Each row of the table corresponds to one of 7 crystals that contain oxygen and gives its maximum zone-centre phonon frequency without LO shift, minimum direct gap and minimum optical phonon frequency. The values were calculated with PBE+D3(BJ) using VASP.

```json
[
  {"crystal": "SiO2", "structure": "I4/mcm", "max. phonon at Γ, no LO shift (cm⁻¹)": 1015.65, "minimum direct gap (eV)": 5.280, "min. optical phonon at Γ (cm⁻¹)": 189.3},
  {"crystal": "SiO2", "structure": "rutile", "max. phonon at Γ, no LO shift (cm⁻¹)": 927.17, "minimum direct gap (eV)": 5.277, "min. optical phonon at Γ (cm⁻¹)": 217.2},
  {"crystal": "SbOF", "structure": "Pna2_1", "max. phonon at Γ, no LO shift (cm⁻¹)": 672.19, "minimum direct gap (eV)": 3.684, "min. optical phonon at Γ (cm⁻¹)": 48.8},
  {"crystal": "AlBiO3", "structure": "R3m", "max. phonon at Γ, no LO shift (cm⁻¹)": 660.64, "minimum direct gap (eV)": 2.906, "min. optical phonon at Γ (cm⁻¹)": 107.2},
  {"crystal": "SbOF", "structure": "Pnma", "max. phonon at Γ, no LO shift (cm⁻¹)": 592.63, "minimum direct gap (eV)": 3.452, "min. optical phonon at Γ (cm⁻¹)": 39.0},
  {"crystal": "SbBrO", "structure": "Pnma", "max. phonon at Γ, no LO shift (cm⁻¹)": 523.91, "minimum direct gap (eV)": 2.418, "min. optical phonon at Γ (cm⁻¹)": 39.1},
  {"crystal": "CdSn3O4", "structure": "P4mm", "max. phonon at Γ, no LO shift (cm⁻¹)": 510.18, "minimum direct gap (eV)": 1.193, "min. optical phonon at Γ (cm⁻¹)": 19.6}
]
```

Of all entries, SiO2 (I4/mcm) has the largest minimum direct gap, at 5.280 eV, while CdSn3O4 has the smallest minimum direct gap, at 1.193 eV. As a rule, though not without exceptions, the crystals whose maximum zone-centre phonon frequency without LO shift is higher are also those whose minimum direct gap is larger. An example that runs the other way is AlBiO3, whose maximum zone-centre phonon frequency without LO shift of 660.64 cm⁻¹ is higher than the 592.63 cm⁻¹ of SbOF (Pnma), while its minimum direct gap, 2.906 eV, is smaller than the 3.452 eV found for SbOF (Pnma).